Crystals that contain silver: elastic constant C11 and elastic constant C13

Here are 9 crystals that contain silver. We calculated their elastic constant C11 and elastic constant C13 with PET-OMat-S, using UPET 0.3.1.

| crystal | C11 (GPa) | C13 (GPa) |
|---|---|---|
| Li4InAgSn2 (R-3m) | 72 | 14.2 |
| LiIn2AgSe4 (I-4) | 46 | 30.3 |
| Ag2Pb3 (P-3m1) | 54 | 37.1 |
| AgAuPb6 (R-3m) | 59 | 42.5 |
| CoAg2Sn2 (P-6m2) | 144 | 57.5 |
| Al9CuAg2 (P4/mmm) | 100 | 67.2 |
| AgAu4Pd (P-6m2) | 170 | 75.6 |
| Co5Ag6Au (P3m1) | 184 | 76.5 |
| Ag4Pt3Ir (P-6m2) | 303 | 97.9 |

For the elastic constant C13, the two ends are Ag4Pt3Ir at 97.9 GPa and Li4InAgSn2 at 14.2 GPa. Put the elastic constant C13 next to the elastic constant C11. Mostly, when one goes up, so does the other. The trend isn't perfect. Compare Ag2Pb3 with Li4InAgSn2. Elastic constant C13: 37.1 GPa and 14.2 GPa. Elastic constant C11: 54 GPa and 72 GPa. So Ag2Pb3 has the higher elastic constant C13, but its elastic constant C11 is lower.